### Point defects in crystals that contain selenium: maximum gap near the Fermi level and outward shift of the neighbours

The table below lists 7 point defects in crystals that contain selenium with their maximum gap near the Fermi level and outward shift of the neighbours, all calculated with PBE+D3(BJ) in GPAW.

| crystal | crystal structure | defect | max. gap near the Fermi level (eV) | mean outward shift of neighbours (Å) |
|---|---|---|---|---|
| GaSe | R3m | Ga-on-Se antisite (site 1 of 2), cell of 28 atoms | 0.77 | 0.11 |
| HfSe2 | CdI2 type | Se vacancy, +0.8% biaxial strain in the (0001) plane, cell of 26 atoms | 0.75 | 0.32 |
| Mo2SeS3 | P3m1 | S-on-Se antisite, cell of 24 atoms | 0.72 | -0.02 |
| ZrSe2 | CdI2 type | Zr vacancy, +0.75% biaxial strain in the (0001) plane, cell of 26 atoms | 0.48 | 0.04 |
| Mo2TeSe2S | P3m1 | Se-on-Te antisite, cell of 24 atoms | 0.42 | -0.03 |
| Sn2Se3S | C2/m | Se vacancy (site 2 of 3), cell of 23 atoms | 0.41 | 0.03 |
| Bi3Te2Se | P3m1 | Bi vacancy (site 2 of 6), cell of 35 atoms | 0.23 | -0.10 |

Of all the crystals listed, the Se vacancy in HfSe2 has the largest outward shift of the neighbours at 0.32 Å, while the Bi vacancy in Bi3Te2Se has the smallest at -0.10 Å. The outward shift of the neighbours and the maximum gap near the Fermi level mostly move together here. A crystal with a larger outward shift of the neighbours usually also has a larger maximum gap near the Fermi level. For the Se vacancy in HfSe2 against the Ga-on-Se antisite in GaSe it works the other way: the larger outward shift of the neighbours belongs to the Se vacancy in HfSe2 (0.32 Å against 0.11 Å), but the maximum gap near the Fermi level of the Se vacancy in HfSe2 is smaller (0.75 eV against 0.77 eV).